**Shear modulus, Poisson's ratio and longitudinal speed of sound of crystals of space group I4/mmm that contain chlorine**

What follows is a table of 8 crystals of space group I4/mmm that contain chlorine together with their shear modulus, Poisson's ratio and longitudinal speed of sound, each value calculated with PET-OMat-S in UPET 0.3.1.

| crystal | shear modulus (GPa) | Poisson's ratio | longitudinal speed of sound (km/s) |
|---|---|---|---|
| Li6VBr4Cl4 | 16 | 0.23 | 3.9 |
| K2Na4MnCl8 | 12 | 0.24 | 4.1 |
| Mg3H2Cl4 | 14 | 0.27 | 4.9 |
| Sc2TiS4Cl2 | 22 | 0.28 | 5.8 |
| K3Fe2Cl7 | 10 | 0.29 | 3.8 |
| K3Cd2Cl7 | 9 | 0.33 | 3.6 |
| K2CdCl4 | 8 | 0.33 | 3.5 |
| Na3AuCl4 | 10 | 0.35 | 3.4 |

The highest Poisson's ratio in this set belongs to Na3AuCl4 (0.35), and the lowest Poisson's ratio belongs to Li6VBr4Cl4 (0.23). For most pairs of crystals in the table, the one whose longitudinal speed of sound is higher has the lower Poisson's ratio. The comparison between Sc2TiS4Cl2 and Li6VBr4Cl4 departs from this pattern, since Sc2TiS4Cl2 has the higher longitudinal speed of sound, 5.8 km/s against 3.9 km/s, while its Poisson's ratio is higher, 0.28 against 0.23.